Crystals of three elements: Fermi velocities

The table lists the Fermi velocities of 8 crystals of three elements, which we calculate with PW91 in FLEUR. A relaxation with PBEsol provides the crystal structures used here. We take the mean atomic mass from the formula, so it does not depend on the calculations.

```
crystal            mean Fermi velocity (×10⁵ m/s)  mean atomic mass (u)
NbCo2Mo (P4mm)                                3.0                  76.7
WMoGe (P3m1)                                  3.0                 117.5
TiZn2Pt (Heusler)                             2.1                  93.4
YZrHf2 (Pmm2)                                 2.8                 134.3
Co2NiRu (Cmmm)                                2.9                  69.4
TiMoN2 (P-3m1)                                3.7                  43.0
Ni2AuBi (Heusler)                             5.4                 130.8
V2ZnAl (P4/mmm)                               2.8                  48.6
```

Knowing the mean atomic mass of a crystal here says little about its Fermi velocity.